Point defects in crystals that contain sulfur and their defect formation energy and gap between filled and empty levels

I ran 6 point defects in crystals that contain sulfur through CP2K at the rev-vdW-DF2 level. The table gives their defect formation energy and gap between filled and empty levels.

\begin{tabular}{lrrrr}
\hline
crystal & crystal structure & defect & defect formation energy (eV) & gap between filled and empty levels (eV) \\
\hline
ZnCdHgS3 & C2 & S vacancy (site 4 of 4), cell of 23 atoms & 2.543 & 0.850 \\
W2Mo2Te7S & Pm & W vacancy (10-fold site), cell of 23 atoms & 2.451 & 0.000 \\
PtSnSe2S2 & P3m1 & Sn vacancy, cell of 23 atoms & 2.039 & 0.190 \\
Ge2TeS & R3m & Te-on-Ge antisite (6-fold site), cell of 28 atoms & 1.661 & 0.000 \\
PdSeS & P2\_1/c & Pd vacancy (site 1 of 2), cell of 23 atoms & 1.265 & 0.000 \\
PdPtSe2S2 & P-1 & Pd-on-Pt antisite (site 2 of 2), cell of 24 atoms & -0.057 & 0.196 \\
\hline
\end{tabular}

In this set, defect formation energy and gap between filled and empty levels look unrelated. All defects here are neutral, and the energies refer to exchange of atoms with the pure elements.